Listed below are 12 crystals with the Heusler structure together with their density, product of resistivity and mean free path and elastic constant C11, as obtained from calculations with r2SCAN in the unnamed plane-wave code.

| crystal | density (g/cm³) | resistivity × mean free path (×10⁻¹⁶ Ω m²) | C11 (GPa) |
|---|---|---|---|
| Al2NiRu | 7.106 | 13.302 | 292 |
| Al2CoAg | 6.742 | 8.422 | 177 |
| TiNbMo2 | 8.538 | 5.197 | 293 |
| Al2RhRu | 8.128 | 10.904 | 403 |
| AlRu2W | 12.140 | 9.053 | 293 |
| Al2CoRu | 7.207 | 10.456 | 364 |
| Li2TiAl | 2.507 | 14.908 | 96 |
| NbWMo2 | 12.030 | 7.504 | 476 |
| TaWMo2 | 14.296 | 7.871 | 480 |
| TaNbMo2 | 11.610 | 6.778 | 399 |
| TiAlRu2 | 8.297 | 8.450 | 364 |
| RuWGe2 | 12.391 | 6.367 | 323 |

Ordering the crystals by product of resistivity and mean free path shows that the density mostly runs the other way. Those with a larger product of resistivity and mean free path usually have a lower density. A counterexample is provided by TaWMo2 and TiNbMo2. The former has the larger product of resistivity and mean free path, 7.871 ×10⁻¹⁶ Ω m² as opposed to 5.197 ×10⁻¹⁶ Ω m², but the higher density, 14.296 g/cm³ as opposed to 8.538 g/cm³. The 4 crystals that contain tungsten have a mean density of 12.714 g/cm³, compared with 7.517 g/cm³ for the remaining ones.